## Calculated volume per atom and density of states near the Fermi level of crystals of space group Ama2

The volume per atom and density of states near the Fermi level of 9 crystals of space group Ama2 appear in the table that follows. They come from calculations with PBEsol, carried out in GPAW. The mean atomic mass is not a result of the calculations. It follows directly from the chemical formula.

| crystal | mean atomic mass (u) | volume per atom (Å³) | DOS within 0.2 eV of the Fermi level (states/eV per atom) |
|---|---|---|---|
| TiMn2Sn | 69 | 14.5 | 0.870 |
| Mn2FeGe | 60 | 11.5 | 0.789 |
| Mn2CuSn | 73 | 13.7 | 0.768 |
| MnCu2Sn | 75 | 14.0 | 0.679 |
| Ni2CuSn | 75 | 12.8 | 0.583 |
| WMo | 140 | 15.8 | 0.505 |
| Ag2AuSn | 133 | 18.3 | 0.272 |
| Cu2AuSn | 111 | 15.8 | 0.262 |
| SiC | 20 | 11.1 | 0.183 |

The mean atomic mass and the volume per atom broadly rise together: the crystals with a higher mean atomic mass are, for the most part, those with a larger volume per atom. Compare Ni2CuSn with TiMn2Sn: Ni2CuSn has the higher mean atomic mass, 75 u as against 69 u, and yet its volume per atom (12.8 Å³) is smaller than that of TiMn2Sn (14.5 Å³). Splitting the table, the mean volume per atom is 14.8 Å³ for the 6 crystals that contain tin and 12.8 Å³ for the remaining ones.